### Calculated density and mean nearest-neighbour distance for crystals that contain silver

UPET 0.3.1 was used with PET-MAD-S 1.6 to calculate density and mean nearest-neighbour distance. The calculations cover 12 crystals that contain silver. The table below gives the results. The mean atomic mass is not a calculated result. It follows directly from the chemical formula.

```
crystal     structure  density (g/cm³)  mean atomic mass (u)  mean nearest-neighbour distance (Å)
NaAgBrCl          R3m            4.337                    62                                 2.83
CuAgCl2          R-3m            5.405                    61                                 2.60
CuAg2AsSe4       Fmm2            5.697                    84                                 2.47
Ag8SnSe6       Pmn2_1            6.912                    97                                 2.59
Cu3AgSe2         R-3m            7.397                    76                                 2.54
CoAgO2           R-3m            7.613                    50                                 1.96
TlAgTe2         I-4m2            7.997                   142                                 2.99
LuAgPF            R3m            8.366                    83                                 2.41
Ga2Ag9Sn        P-3m1            9.585                   102                                 2.89
HfTiAg           I4mm            9.821                   111                                 2.86
AgAu        NiAs type           11.999                   152                                 2.78
AgAuPdBi         R-3m           13.317                   155                                 2.91
```

The mean nearest-neighbour distance ranges from 1.96 Å for CoAgO2 to 2.99 Å for TlAgTe2. In this table, a higher mean atomic mass tends to go with a larger mean nearest-neighbour distance. The tendency has exceptions. The tendency does not hold for every pair. For CuAg2AsSe4, the mean atomic mass is higher than for NaAgBrCl (84 u and 62 u), but the mean nearest-neighbour distance is smaller (2.47 Å and 2.83 Å). A further exception concerns LuAgPF and CuAgCl2. Of the two, LuAgPF has the higher mean atomic mass: 83 u compared with 61 u. Yet the mean nearest-neighbour distance of LuAgPF is smaller than that of CuAgCl2: 2.41 Å compared with 2.60 Å.